### Crystals that contain germanium: effective hole mass, band gap and effective electron mass

Let's look at 10 crystals that contain germanium. We use the unnamed code with r2SCAN to calculate their effective hole mass, band gap and effective electron mass, and the table sums them up. The geometry comes from another method: we relax each crystal structure with PBEsol before computing anything else. These results leave open whether every crystal in the list can be made, and some of them exist only on paper.

| crystal | structure | hole mass (mₑ) | band gap (eV) | electron mass (mₑ) |
|---|---|---|---|---|
| Li4Cd2GeSnS8 | Pm | 0.8 | 2.63 | 0.30 |
| LuScSiGeO7 | P1 | 2.6 | 5.22 | 0.51 |
| Zr4GeO10 | R-3m | 1.4 | 2.80 | 3.86 |
| SiGe4SnN8 | R3m | 0.7 | 2.03 | 0.42 |
| Si8GeSn3 | P1 | 0.2 | 0.51 | 0.27 |
| Si2GeSnO8 | Imm2 | 1.4 | 3.41 | 0.33 |
| Li2CdGeS4 | Pmn2_1 | 0.8 | 2.87 | 0.30 |
| Cs2GePbCl6 | Fm-3m | 0.1 | 1.55 | 0.22 |
| Ge2CO6 | C2 | 3.6 | 4.40 | 0.52 |
| Zr2Hf2GeO10 | R-3m | 1.4 | 2.86 | 2.94 |

Ge2CO6 has the largest effective hole mass in the table, 3.6 mₑ, and Cs2GePbCl6 has the smallest, 0.1 mₑ. If we compare any two crystals, the one with the larger effective hole mass most often has the larger band gap as well. One exception shows up with Zr4GeO10 and Li2CdGeS4: Zr4GeO10 has the larger effective hole mass (1.4 mₑ against 0.8 mₑ), and still its band gap is smaller, 2.80 eV against 2.87 eV. We get a mean effective hole mass of 2.1 mₑ for the 5 crystals that contain oxygen and 0.5 mₑ for all the others.